Below are band gap, mean nearest-neighbour distance and density of 12 crystals that contain gallium. We calculated them with SIESTA 5.4.2 at the vdW-DF-cx level. Mean atomic masses were not calculated. They were taken from the formulas.

| crystal | structure | band gap (eV) | mean atomic mass (u) | mean nearest-neighbour distance (Å) | density (g/cm³) |
|---|---|---|---|---|---|
| Al3GaO6 | R3 | 4.530 | 24.67 | 1.882 | 4.5 |
| LiGaO2 | R-3m | 3.731 | 27.17 | 2.060 | 4.9 |
| AlGaO3 | I4/mcm | 0.405 | 28.94 | 1.897 | 5.0 |
| MgZnAl2Ga2O8 | Imm2 | 3.397 | 29.36 | 1.952 | 4.8 |
| ScGa2N3 | P3m1 | 1.990 | 37.74 | 1.988 | 5.0 |
| GaCuO2 | P6_3/mmc | 0.872 | 41.32 | 1.896 | 6.2 |
| Ga3InAsP3 | Amm2 | 0.425 | 61.48 | 2.435 | 4.5 |
| Ga4Sb3P | Amm2 | 0.000 | 84.39 | 2.542 | 5.1 |
| Ga2TeSe | P-3m1 | 0.394 | 86.50 | 2.528 | 5.2 |
| Ga3InSb3P | Pm | 0.000 | 90.03 | 2.571 | 5.2 |
| Ca2GaCuTe4 | I-42m | 0.736 | 90.48 | 2.729 | 4.4 |
| GaAgTe2 | I4/mcm | 0.000 | 108.20 | 2.832 | 7.1 |

AlGaO3 has a mean atomic mass of 28.94 u and MgZnAl2Ga2O8 one of 29.36 u. Their band gap values, 0.405 eV and 3.397 eV, lie well apart. The mean atomic mass and the band gap tend to move in opposite directions. GaCuO2 breaks the pattern when set beside AlGaO3. Its mean atomic mass is higher (41.32 u against 28.94 u). Its band gap, however, is larger (0.872 eV against 0.405 eV).